Point defects in crystals that contain sulfur: calculated outward shift of the neighbours and maximum gap near the Fermi level

The following values of outward shift of the neighbours and maximum gap near the Fermi level were obtained from PBE+D3(BJ) calculations in VASP for 17 point defects in crystals that contain sulfur.

```
crystal,crystal structure,defect,mean outward shift of neighbours (Å),max. gap near the Fermi level (eV)
Se5S,C2,"Se-on-S antisite, cell of 36 atoms",0.06,0.635
WMoSeS3,P3m1,"Se-on-S antisite (site 3 of 3), cell of 24 atoms",0.02,0.736
Sb4SeS5,Cm,"Sb vacancy (site 4 of 4), cell of 29 atoms",0.02,0.274
Sn3SeS5,P3m1,"S vacancy (site 2 of 5), cell of 35 atoms",0.01,0.635
W2Mo2SeS7,Pm,"W-on-Mo antisite (next to 5 S and 1 Se), cell of 24 atoms",0.00,0.793
WMoSe2S2,Cm,"Mo-on-W antisite (next to 2 S and 4 Se), cell of 24 atoms",0.00,0.752
ZrSnS4,P2/m,"Sn vacancy, cell of 23 atoms",-0.06,0.299
PtSn2S6,P-3m1,"S-on-Sn antisite, cell of 36 atoms",-0.09,0.610
HfSnS4,P-3m1,"S-on-Sn antisite, cell of 24 atoms",-0.10,0.931
BiSbS3,Cm,"S vacancy (next to 2 Sb), cell of 29 atoms",-0.12,0.311
Sn2SeS3,Pm,"Sn vacancy (next to 4 S and 2 Se), cell of 23 atoms",-0.14,0.582
GaInS2,R3m,"Ga-on-In antisite, cell of 28 atoms",-0.16,0.979
Sn4SeS7,Cm,"Sn vacancy (site 1 of 4), cell of 23 atoms",-0.23,0.667
Sb4Se3S3,Pm,"Se vacancy (site 5 of 6), cell of 39 atoms",-0.24,0.436
Al4TeSe2S,P3m1,"Te vacancy, cell of 31 atoms",-0.35,0.676
Bi2Sb2Te3S3,Cm,"S vacancy (1-fold site), cell of 29 atoms",-0.36,0.204
Al4Se3S,P3m1,"Al vacancy (site 1 of 4), cell of 31 atoms",-0.66,0.735
```

The largest maximum gap near the Fermi level in the table belongs to the Ga-on-In antisite in GaInS2, at 0.979 eV, and the smallest to the S vacancy in Bi2Sb2Te3S3, at 0.204 eV. There is no clear tendency linking the outward shift of the neighbours to the maximum gap near the Fermi level here.